## Work function and maximum atomic spin moment of films that contain cobalt

What follows are calculated work function and maximum atomic spin moment for 11 films that contain cobalt. I did the calculations in GPAW at the PBEsol level. All structures had been relaxed with PBE first, and I used them as they were.

```
crystal,crystal structure,film,work function (eV),max. spin moment of an atom (μB)
CoCu(11-20),WC type,3.7 Å,3.802,1.933
ZrTiCoSi2(100),I-4m2,7.6 Å,4.143,0.398
CoCu2(110),fluorite,5.9 Å,4.125,1.794
Co3Cu(111),Cu3Au type,8.2 Å,5.082,1.792
FeCo(110),CsCl type,6.0 Å,4.052,2.806
AlCo(11-20),R-3m,8.1 Å,4.190,1.116
Co2Rh(010),Immm,5.4 Å,4.771,1.930
Fe3Co(010),Cmmm,6.0 Å,4.128,2.676
Fe2Co3Ru(110),–,"12 Å, Ru at the surface",5.012,2.815
Hf2Fe3Co5(110),–,"10 Å, Hf at the surface",3.790,2.788
CoPt(11-20),R-3m,5.4 Å,4.990,2.035
```

The spread in maximum atomic spin moment is set by Fe2Co3Ru(110), at 2.815 μB, and ZrTiCoSi2(100), at 0.398 μB. In this table, maximum atomic spin moment does not follow work function in any consistent direction. Take ZrTiCoSi2(100) and CoCu2(110): the work function hardly differs (4.143 eV against 4.125 eV), while the maximum atomic spin moment goes from 0.398 μB to 1.794 μB.